For 8 films with (010) faces, the work function and maximum atomic spin moment were calculated with PBE, using Quantum ESPRESSO 7.5, and are collected in the table that follows.

```
crystal         crystal structure                     film  work function (eV)  max. spin moment of an atom (μB)
TiCrO4(010)                  Cmmm                    9.7 Å                 5.8                             2.010
FeCoB2(010)                P2_1/m                    9.0 Å                 5.1                             1.881
TaVO4(010)                   Cmmm                   10.1 Å                 4.9                             1.434
CrNiTe2(010)                 Imm2                   11.4 Å                 4.5                             3.442
CoNiCuSn(010)              P2_1/m                    6.4 Å                 4.5                             1.603
MnNiP(010)                   Pnma                    3.4 Å                 4.4                             3.219
Ti2Fe3Co5(010)                  –  10 Å, Ti at the surface                 4.3                             2.677
TiMoSi2(010)                    –   8 Å, Mo at the surface                 4.2                             0.008
```

For these crystals, knowing the work function tells us little about the maximum atomic spin moment.